## Point defects in crystals that contain silicon: calculated density of states near the Fermi level, outward shift of the neighbours and maximum shift of a host atom

The table below contains 16 point defects in crystals that contain silicon, together with their density of states near the Fermi level, outward shift of the neighbours and maximum shift of a host atom as calculated in VASP with PBE.

```
crystal	crystal structure	defect	DOS within 0.4 eV of the Fermi level (states/eV per atom)	mean outward shift of neighbours (Å)	max. shift of a host atom (Å)
Si2GeC	P3m1	Ge vacancy (site 1 of 2), cell of 31 atoms	0.151	-0.56	1.803
Si3Sn	P-6m2	Sn vacancy, cell of 31 atoms	0.175	-0.82	2.827
SiGe4Sn3	P3m1	Sn vacancy (site 3 of 3), cell of 31 atoms	0.270	-0.41	0.543
HfTiSi4	Amm2	Hf vacancy, cell of 29 atoms	0.273	-0.13	0.232
CoNi3Si8	Cmmm	Si vacancy (next to 4 Ni), cell of 23 atoms	0.276	0.03	0.059
Pt4SiGe	Cmmm	Si-on-Ge antisite, cell of 24 atoms	0.278	-0.05	0.053
PdPtSi2	Pmn2_1	Pd-on-Pt antisite, cell of 32 atoms	0.280	0.00	0.049
TaSiC2	P3m1	Si-on-Ta antisite (site 2 of 2), cell of 32 atoms	0.305	-0.19	0.214
Sc4Ir7Si6	Im-3m	Ir vacancy (6-fold site), cell of 33 atoms	0.479	0.08	0.078
AlMo6Si	Pm-3	Al vacancy, cell of 31 atoms	0.479	-0.05	0.049
NiPtSi	I-4m2	Si-on-Ni antisite, cell of 24 atoms	0.502	0.06	0.059
Ta2Si	I4/mcm	Ta vacancy, cell of 23 atoms	0.586	-0.02	0.177
TiMoSi2	Pmn2_1	Mo-on-Ti antisite, cell of 32 atoms	0.603	-0.01	0.048
CaNi2Si2	I4/mmm	Ca vacancy, cell of 24 atoms	0.618	-0.01	0.032
Ti3NbSi4	Pmmm	Nb vacancy, cell of 31 atoms	0.648	-0.07	0.125
TiSi	Cmmm	Ti vacancy, cell of 31 atoms	0.671	-0.06	0.144
```

On the whole, a larger outward shift of the neighbours goes together with a smaller maximum shift of a host atom in this table. The tendency does not hold for every pair. For the Ir vacancy in Sc4Ir7Si6, the outward shift of the neighbours is larger than for the Al vacancy in AlMo6Si (0.08 Å and -0.05 Å), but the maximum shift of a host atom is larger (0.078 Å and 0.049 Å). The maximum shift of a host atom is largest for the Sn vacancy in Si3Sn, at 2.827 Å, and smallest for the Ca vacancy in CaNi2Si2, at 0.032 Å.